Calculations with SevenNet-0 in SevenNet 0.13.0 gave the transverse speed of sound, volume per atom and Poisson's ratio of 9 crystals of space group Cmmm, which are listed in the table.

| crystal | transverse speed of sound (km/s) | volume per atom (Å³) | Poisson's ratio |
|---|---|---|---|
| Fe2PdPt | 2.2 | 13.82 | 0.3000 |
| ScTaO4 | 3.5 | 12.25 | 0.3026 |
| Ba2Br2O | 1.6 | 31.78 | 0.3221 |
| FePb3S4 | 1.8 | 23.79 | 0.3314 |
| YbPd4Pt | 1.9 | 18.22 | 0.3458 |
| Nb2IrRuO8 | 2.9 | 11.61 | 0.3715 |
| Fe5Ni3 | 2.4 | 11.44 | 0.3817 |
| GaFeCo2 | 2.2 | 11.79 | 0.3860 |
| V5Au | 1.9 | 14.27 | 0.4227 |

The volume per atom ranged from 11.44 Å³ for Fe5Ni3 to 31.78 Å³ for Ba2Br2O. A larger volume per atom tended to go with a lower transverse speed of sound in this table. An example that did not follow was ScTaO4 against Fe5Ni3. The volume per atom was 12.25 Å³ for ScTaO4 and 11.44 Å³ for Fe5Ni3, yet the transverse speed of sound of ScTaO4 (3.5 km/s) was higher than that of Fe5Ni3 (2.4 km/s).